Computed surface energy and mean nearest-neighbour distance for films with (110) faces

The following table presents calculated values of the surface energy and mean nearest-neighbour distance for 11 films with (110) faces. The calculations were performed in SevenNet with SevenNet-0.

```
crystal         crystal structure    film  surface energy (J/m²)  mean nearest-neighbour distance (Å)
PdPt2(110)                 I4/mmm   5.9 Å                  1.796                                2.756
NbP(110)                   I4_1md   7.1 Å                  1.677                                2.453
Co(110)                       fcc   8.6 Å                  2.248                                2.446
NiPdSiGe(110)                Pmm2   9.3 Å                  0.513                                2.437
MnGaCo2(110)              Heusler   6.0 Å                  1.838                                2.436
MnNiAs(110)          half-Heusler  10.0 Å                  1.147                                2.392
LaNi2SiGe(110)               I4mm   4.1 Å                  1.045                                2.382
MoSO(110)            half-Heusler   9.8 Å                 −0.369                                2.144
Ti2CN(110)                 P4/mmm   6.4 Å                  1.630                                2.079
Nb2Cr2CN(110)                P4mm   8.6 Å                  1.959                                2.027
SiO2(110)                  rutile  15.0 Å                  1.165                                1.754
```

Of the crystals in the table, Co(110) has the highest surface energy (2.248 J/m²) and MoSO(110) the lowest (−0.369 J/m²). There is no evident relation in this table between the surface energy of a crystal and its mean nearest-neighbour distance.